We consider here 13 point defects in crystals that contain sulfur, whose change in volume per atom and distance to the site's neighbours were computed with MACE-MPA-0+D3(BJ) in MACE and are listed in the table that follows.

| crystal | crystal structure | defect | change in volume (%) | mean distance to neighbours (Å) |
|---|---|---|---|---|
| WMoTe2S2 | P3m1 | 25% In | 3.351 | 3.2843 |
| Zr2SN2 | P6_3/mmc | As-doped, cell of 30 atoms | 0.819 | 2.9966 |
| Sn2SeS3 | P3m1 | Br-doped, cell of 24 atoms | 3.063 | 2.8958 |
| Bi2Sb2Te5S | Pm | As-doped, cell of 40 atoms | −0.165 | 2.8106 |
| Al8Se7S | Pm | I-doped, cell of 32 atoms | 0.909 | 2.7557 |
| CdS | rock salt | 6.25% Lu | 0.132 | 2.6735 |
| HfSn3S8 | Cm | Sb-doped, cell of 24 atoms | 0.232 | 2.6050 |
| GaIn3S4 | P3m1 | Sn-doped, cell of 32 atoms | −0.008 | 2.5733 |
| GaInS3 | R32 | Zn-doped, cell of 30 atoms | −0.019 | 2.5239 |
| GaS | R-3m | 12.5% Al | −0.623 | 2.3487 |
| ZnS | P6_3mc | Ti-doped, cell of 36 atoms | −0.043 | 2.3207 |
| MoS2 | P6_3/mmc | Fe-doped, +1% biaxial strain in the (0001) plane, cell of 24 atoms | 0.415 | 2.2929 |
| Cu2ZnSnS4 | I-4 | Rh-doped, cell of 32 atoms | −2.205 | 2.2774 |

There is a general tendency for the distance to the site's neighbours to be larger in those crystals whose change in volume per atom is larger. The tendency does not hold for Fe-doped MoS2 and As-doped Bi2Sb2Te5S. Although the change in volume per atom of Fe-doped MoS2 is larger (0.415 % as against −0.165 %), its distance to the site's neighbours of 2.2929 Å is smaller than the 2.8106 Å of As-doped Bi2Sb2Te5S. At 3.351 %, the change in volume per atom of WMoTe2S2 with 25% In is the largest in the table, whereas that of Rh-doped Cu2ZnSnS4, at −2.205 %, is the smallest.